**Calculated minimum direct gap and electron affinity of films with (001) faces**

Using PBEsol as implemented in VASP, the minimum direct gap and electron affinity were calculated for 9 films with (001) faces. The results are shown below. These calculations start from structures that had already been relaxed with PBE.

```
crystal       crystal structure                   film  minimum direct gap (eV)  electron affinity (eV)
GeSnO4(001)              P2_1/c                 10.3 Å                     1.03                     6.2
SiGe(001)                  Pmma       11.2 Å, H-capped                     1.06                     3.7
NaMgAs(001)              P4/nmm                  7.2 Å                     1.06                     2.0
HfO2(001)              I4_1/amd                 13.2 Å                     3.61                     2.5
Si3Ge(001)                 Cmcm        3.9 Å, H-capped                     2.05                     3.0
KBr(001)              rock salt                 16.8 Å                     4.09                     1.6
Mg2ZnO3(001)               Immm                 13.6 Å                     1.39                     3.0
LaAsO3(001)              P2_1/m                  6.1 Å                     3.18                     2.0
TiO2(001)                     –  7 Å, O at the surface                     1.83                     4.8
```

- On the whole, the electron affinity decreases as the minimum direct gap increases.
- Check Si3Ge(001) and NaMgAs(001) for yourself. Si3Ge(001) has the larger minimum direct gap (2.05 eV, against 1.06 eV for NaMgAs(001)), yet its electron affinity (3.0 eV) is larger than that of NaMgAs(001) (2.0 eV).
- The electron affinity ranges from 1.6 eV for KBr(001) up to 6.2 eV for GeSnO4(001).
- Of the crystals in the table, 3 contain germanium. Their mean electron affinity is 4.3 eV, compared with 2.6 eV for all the others.